Computed net spin moment per atom and mean nearest-neighbour distance for films that contain cobalt

Calculated values of the net spin moment per atom and mean nearest-neighbour distance for 21 films that contain cobalt are summarized below. The calculations used PBEsol as implemented in VASP.

| crystal | crystal structure | film | net moment per atom (μB) | mean nearest-neighbour distance (Å) |
|---|---|---|---|---|
| VCo2Si3(111) | – | 12 Å, V at the surface | 0.0 | 2.29 |
| TiTaAl3Co(010) | Amm2 | 5.6 Å | 0.1 | 2.55 |
| BeCo(110) | CsCl type | 14.5 Å | 0.2 | 2.21 |
| CoCuO4(100) | Cmmm | 12.1 Å | 0.2 | 1.82 |
| CoGe(110) | CsCl type | 10.2 Å | 0.3 | 2.42 |
| Co2Si(001) | Pnma | 10.5 Å | 0.3 | 2.28 |
| CoCu4(100) | C2/m | 7.3 Å | 0.3 | 2.46 |
| CoCu3Ag(010) | Imm2 | 7.2 Å | 0.3 | 2.49 |
| ZnCo(11-20) | WC type | 3.8 Å | 0.7 | 2.36 |
| AlCo2Pt(110) | Pmmm | 8.5 Å | 0.7 | 2.49 |
| Co2Sb(100) | P4/nmm | 7.4 Å | 0.7 | 2.43 |
| Co3Ru2(001) | – | 9 Å, Ru at the surface | 0.9 | 2.45 |
| CoIr(0001) | – | 8 Å, Ir at the surface | 0.9 | 2.43 |
| CoNiPt(100) | P4/nmm | 6.6 Å | 1.0 | 2.41 |
| CoRh(10-10) | NiAs type | 6.8 Å | 1.2 | 2.49 |
| Co5Pd2(110) | – | 9 Å, Pd at the surface | 1.3 | 2.41 |
| FeCo2Pd2(001) | C2/m | 10.4 Å | 1.4 | 2.41 |
| MnCoNiPd(110) | Pmm2 | 6.4 Å | 1.6 | 2.44 |
| FeCo3(110) | Pmmm | 8.0 Å | 1.9 | 2.41 |
| FeCo2(0001) | P-3m1 | 6.1 Å | 1.9 | 2.44 |
| Fe2Co(100) | Fmmm | 5.6 Å | 2.4 | 2.33 |

Sorting the crystals by net spin moment per atom does not bring any clear order into their mean nearest-neighbour distances. The mean nearest-neighbour distance ranges from 1.82 Å for CoCuO4(100) to 2.55 Å for TiTaAl3Co(010).